Calculated maximum gap near the Fermi level and maximum atomic spin moment of point defects in crystals that contain oxygen

The table lists the calculated maximum gap near the Fermi level and maximum atomic spin moment of 7 point defects in crystals that contain oxygen. All values were obtained with PBE+D3 in SIESTA. All calculations were performed on structures previously relaxed with r2SCAN.

```
crystal     crystal structure                                      defect  max. gap near the Fermi level (eV)  max. spin moment of an atom (μB)
Zn2SnO4                spinel                Zn vacancy, cell of 27 atoms                               0.658                               0.2
MgZn3Cd2O6                 Cm  Cd vacancy (site 2 of 2), cell of 35 atoms                               0.854                               0.3
InGaZnO4                 Imma         Zn-on-In antisite, cell of 28 atoms                               1.528                               0.1
NaNO3                    R-3c                  Hg-doped, cell of 40 atoms                               1.581                               0.4
Na3ClO                  Pm-3m                  Se-doped, cell of 40 atoms                               2.288                               0.2
Li2PNO2                Cmc2_1            N interstitial, cell of 49 atoms                               3.717                               0.4
Si3GeO8                    C2            F interstitial, cell of 25 atoms                               3.985                               0.6
```

The maximum atomic spin moment is largest for the F interstitial in Si3GeO8 (0.6 μB) and smallest for the Zn-on-In antisite in InGaZnO4 (0.1 μB). The maximum atomic spin moments and maximum gaps near the Fermi level in the table are broadly correlated: crystals with a larger maximum atomic spin moment mostly show a larger maximum gap near the Fermi level.

An exception to this trend is the Zn vacancy in Zn2SnO4: its maximum atomic spin moment is larger than that of the Zn-on-In antisite in InGaZnO4 (0.2 μB vs 0.1 μB), yet its maximum gap near the Fermi level is smaller (0.658 eV vs 1.528 eV). Among the crystals in the table, 3 contain zinc. Their mean maximum atomic spin moment is 0.2 μB, while that of the others is 0.4 μB.